Below are calculated mean nearest-neighbour distance and surface energy for 12 films that contain oxygen. The calculations used PBE and ran in VASP.

| crystal | crystal structure | film | mean nearest-neighbour distance (Å) | surface energy (J/m²) |
|---|---|---|---|---|
| LuTiClO3(100) | C2/m | 4.8 Å | 2.0404 | 0.7 |
| HfO2(100) | Pca2_1 | 10.5 Å | 2.0100 | 1.2 |
| SrTiO3(100) | I4/mcm | 11.1 Å | 2.0039 | 0.9 |
| ScZnInO4(11-20) | R3m | 6.9 Å | 1.9978 | 1.0 |
| NaLaTi2O6(100) | I-42m | 8.2 Å | 1.9975 | 0.9 |
| MgO(10-10) | wurtzite | 11.5 Å | 1.9450 | 1.3 |
| TiNiO3(0001) | R-3 | 18.4 Å | 1.9004 | 1.4 |
| Li2IrReO6(11-20) | R-3 | 7.7 Å | 1.8864 | 1.2 |
| ScAlO3(11-20) | R-3 | 5.1 Å | 1.8772 | 1.4 |
| CsClO3(100) | Pmn2_1 | 16.4 Å | 1.8503 | 0.1 |
| VAlO4(100) | I-4m2 | 7.4 Å | 1.7551 | 0.1 |
| SrCO3(001) | Pnma | 12.7 Å | 1.5494 | 0.6 |

At the top for mean nearest-neighbour distance stands LuTiClO3(100), with 2.0404 Å. At the bottom stands SrCO3(001), with 1.5494 Å. Does the mean nearest-neighbour distance follow the surface energy here? Not in any clear way.